The volume per atom and density of crystals that contain lithium

The calculations cover 12 crystals that contain lithium. They were run with LDA in VASP. The table collects the resulting volume per atom and density. Note the difference in origin: the mean atomic mass is set by the formula, while the other values are calculated.

```
crystal         structure  mean atomic mass (u)  volume per atom (Å³)  density (g/cm³)
LiH             CsCl type                   4.0                   7.3             0.91
LiO              P6_3/mmc                  11.5                   7.5             2.55
LiH                 P-3m1                   4.0                   7.5             0.88
LiF              wurtzite                  13.0                   9.2             2.35
LiLaO3   cubic perovskite                  38.8                  10.1             6.40
Li3HS               Pm-3m                  10.8                  10.1             1.77
Li3HSe              Pm-3m                  20.2                  11.3             2.96
LiAg            CsCl type                  57.4                  14.1             6.75
LiTi3          Cu3Au type                  37.6                  15.2             4.12
LiGa3          Cu3Au type                  54.0                  15.2             5.88
LiCd                Fd-3m                  59.7                  17.0             5.82
LiLu                 Imma                  91.0                  22.5             6.71
```

A higher mean atomic mass usually means a higher density in this table. The link is a tendency, not an exact one. An exception appears with LiCd and LiLaO3. Of the two, LiCd has the higher mean atomic mass: 59.7 u versus 38.8 u. Its density, however, is lower: 5.82 g/cm³ versus 6.40 g/cm³. The atoms of LiCd are heavier than those of LiLaO3. Yet LiCd is the less dense of the two. The reason is volume. Each atom of LiCd takes up 17.0 Å³, against 10.1 Å³ for LiLaO3. Density is mean atomic mass over volume per atom, so the extra room decides. Among the crystals that contain hydrogen, 4 in all, the mean density is 1.63 g/cm³. Among the remaining ones it is 5.07 g/cm³. The density is highest for LiAg (6.75 g/cm³). It is lowest for LiH (P-3m1) (0.88 g/cm³). Measured volumes are usually slightly larger than those from LDA. So measured densities are usually slightly lower.